The table below lists the maximum shift of a host atom and maximum atomic spin moment of 8 point defects in crystals that contain gallium, as I calculated them with PBEsol in GPAW 26.7.0.

| crystal | crystal structure | defect | max. shift of a host atom (Å) | max. spin moment of an atom (μB) |
|---|---|---|---|---|
| AlGaTe2 | – | Ga-on-Te antisite (next to 3 Ga), sheet, cell of 36 atoms | 0.15 | 0.11 |
| Al3GaBiSb3 | Pmm2 | Sb-on-Ga antisite, cell of 32 atoms | 0.27 | 0.00 |
| Al2GaBAs4 | Cm | Al vacancy (site 2 of 2), cell of 31 atoms | 0.50 | 0.18 |
| AlGa5Se3S3 | – | Se-on-Ga antisite (next to 1 Al, 2 S and 1 Se), sheet, cell of 36 atoms | 0.62 | 0.11 |
| GaS | – | Ga-on-S antisite, sheet, cell of 36 atoms | 0.74 | 0.10 |
| GaTe | – | Te-on-Ga antisite (site 2 of 3), sheet, cell of 36 atoms | 0.83 | 0.16 |
| Al3GaP4 | P-43m | P interstitial, cell of 33 atoms | 1.12 | 0.11 |
| GaAs | zinc blende | As interstitial, cell of 33 atoms | 1.33 | 0.10 |

There is no clear tendency linking the maximum atomic spin moment with the maximum shift of a host atom among these crystals. Of the crystals listed, the Al vacancy in Al2GaBAs4 has the largest maximum atomic spin moment (0.18 μB) and the Sb-on-Ga antisite in Al3GaBiSb3 the smallest maximum atomic spin moment (0.00 μB).